### Calculated band gaps of crystals of space group P6_3mc that contain carbon

The following data cover 6 crystals of space group P6_3mc that contain carbon. Their band gaps were calculated with WC, using GPAW 26.7.0. All crystal structures were relaxed beforehand with r2SCAN. The column of mean atomic mass follows directly from each formula rather than from the calculations.

```
crystal  mean atomic mass (u)  band gap (eV)
SiC                     20.05            2.1
CuCNO                   26.39            1.5
CuCSN                   30.41            2.3
CuSeCN                  42.13            2.0
RuMoCN                  55.76            0.0
RuWCN                   77.73            0.0
```

The band gaps and mean atomic masses broadly run in opposite directions: crystals with a larger band gap mostly show a lower mean atomic mass. One departure from the tendency involves CuCSN and SiC. Although CuCSN has the larger band gap of the two, at 2.3 eV against 2.1 eV, its mean atomic mass of 30.41 u is higher than the 20.05 u of SiC. For the 3 crystals that contain copper, the band gap averages 1.9 eV. The remaining entries average 0.7 eV.